## Calculated shear modulus, Debye temperature and static permittivity of crystals of four elements

For 13 crystals of four elements, the shear modulus, Debye temperature and static permittivity were calculated with VASP 6.6.1 at the PBE level. The results are given in the table.

| crystal | shear modulus (GPa) | elastic Debye temperature (K) | static relative permittivity |
|---|---|---|---|
| Cs2Na2TeS (P2_1/m) | 8.28 | 152.0 | 10.05 |
| Ba3SrCl4F4 (I4mm) | 18.18 | 240.5 | 10.81 |
| MgZnCdS3 (P3m1) | 21.39 | 286.1 | 8.80 |
| KAuSeO6 (P312) | 26.50 | 309.6 | 8.54 |
| Ca2SiCO6 (R32) | 30.15 | 469.5 | 8.44 |
| Ba4SnPbO8 (P2/m) | 32.86 | 283.5 | 19.94 |
| Li2NbAsO6 (R3) | 36.75 | 441.2 | 18.18 |
| NaLi2Rh3O6 (C2/m) | 54.08 | 461.2 | 34.56 |
| ScGa2BiO6 (R3) | 58.77 | 427.4 | 27.84 |
| HfGe2SnO8 (C222) | 59.45 | 442.3 | 14.38 |
| Li2TaNbO6 (Pmm2) | 62.69 | 502.6 | 35.29 |
| Zr2SiSnO8 (I-4m2) | 63.33 | 509.4 | 36.59 |
| Y2ScAlO6 (R-3) | 77.22 | 578.5 | 25.92 |

A higher shear modulus is, in most cases, accompanied by a higher static permittivity. Ca2SiCO6 goes against this: its shear modulus is higher than that of Cs2Na2TeS (30.15 GPa against 8.28 GPa), yet its static permittivity is lower (8.44 against 10.05). The mean static permittivity is 22.97 for the 10 crystals that contain oxygen and 9.89 for those that do not.